The table lists change in volume per atom, distance to the site's neighbours and maximum gap near the Fermi level for 8 tantalum-doped crystals, calculated with PBE in VASP.

\begin{tabular}{lrrrrr}
\hline
crystal & crystal structure & defect & change in volume (\%) & mean distance to neighbours (Å) & max. gap near the Fermi level (eV) \\
\hline
HfTiO4 & I-4m2 & Ta-doped, cell of 30 atoms & 1.54 & 2.01 & 2.66 \\
SrTiO3 & cubic perovskite & Ta-doped, cell of 40 atoms & 1.37 & 1.98 & 1.98 \\
CsLiTeO4 & I-4 & Ta-doped, cell of 28 atoms & 1.18 & 1.87 & 2.68 \\
NbTl3Se4 & I-43m & Ta-doped, cell of 32 atoms & 0.25 & 2.42 & 2.13 \\
WMoO6 & Amm2 & Ta-doped, cell of 32 atoms & 0.13 & 1.92 & 1.34 \\
NaLiNb2O6 & R3 & Ta-doped, cell of 40 atoms & -0.18 & 1.92 & 3.23 \\
NbVO5 & Cm & Ta-doped, cell of 28 atoms & -0.47 & 1.92 & 1.70 \\
Mg2Zr3O8 & P6\_3mc & Ta-doped, cell of 26 atoms & -0.73 & 2.06 & 3.58 \\
\hline
\end{tabular}

Of all entries, Ta-doped NbTl3Se4 shows the largest distance to the site's neighbours (2.42 Å) and Ta-doped CsLiTeO4 the smallest (1.87 Å). No clear link between maximum gap near the Fermi level and distance to the site's neighbours appears in these data.